The table below lists the maximum shift of a host atom and maximum gap near the Fermi level of 15 point defects in crystals that contain cadmium, all calculated with r2SCAN in VASP.

| crystal | crystal structure | defect | max. shift of a host atom (Å) | max. gap near the Fermi level (eV) |
|---|---|---|---|---|
| Mg3CdTeS3 | P3m1 | Cd-on-Mg antisite (next to 1 S and 3 Te), cell of 32 atoms | 0.1 | 1.314 |
| CdS | rock salt | S vacancy, cell of 31 atoms | 0.1 | 0.250 |
| ZnCd3Se4 | P-43m | Zn interstitial, cell of 33 atoms | 0.2 | 0.853 |
| Mg3Zn2CdO6 | P3m1 | Mg vacancy (site 2 of 3), cell of 35 atoms | 0.4 | 1.220 |
| ZnCd5Te3Se3 | Cm | Cd vacancy (site 1 of 5), cell of 35 atoms | 0.4 | 1.078 |
| Mg2Zn2CdO5 | R3m | H interstitial, cell of 31 atoms | 0.4 | 1.016 |
| CdSi2SnO6 | C2/c | Si-on-Cd antisite, cell of 40 atoms | 0.4 | 2.393 |
| ZnCd2SeS2 | P3m1 | Se vacancy, cell of 23 atoms | 0.6 | 1.628 |
| CdHg2Se3 | P3m1 | Hg-on-Se antisite (next to 4 Hg), cell of 24 atoms | 0.6 | 0.362 |
| Zn2Cd2SeS3 | Pm | S vacancy (site 1 of 3), cell of 31 atoms | 0.6 | 2.206 |
| In2CdSe4 | P-42m | Cd vacancy, cell of 27 atoms | 0.7 | 0.804 |
| Cd5Te2SeS2 | R3m | S interstitial, cell of 31 atoms | 0.9 | 0.625 |
| Cd2SnO4 | Pbam | Ti interstitial, cell of 29 atoms | 1.0 | 0.932 |
| Mg5ZnCdSe7 | Imm2 | Se vacancy (site 2 of 7), cell of 27 atoms | 1.1 | 1.200 |
| ZnCdSe2 | R3m | Cd interstitial, cell of 29 atoms | 2.9 | 0.807 |

For these crystals, the maximum shift of a host atom and the maximum gap near the Fermi level appear to vary independently of each other.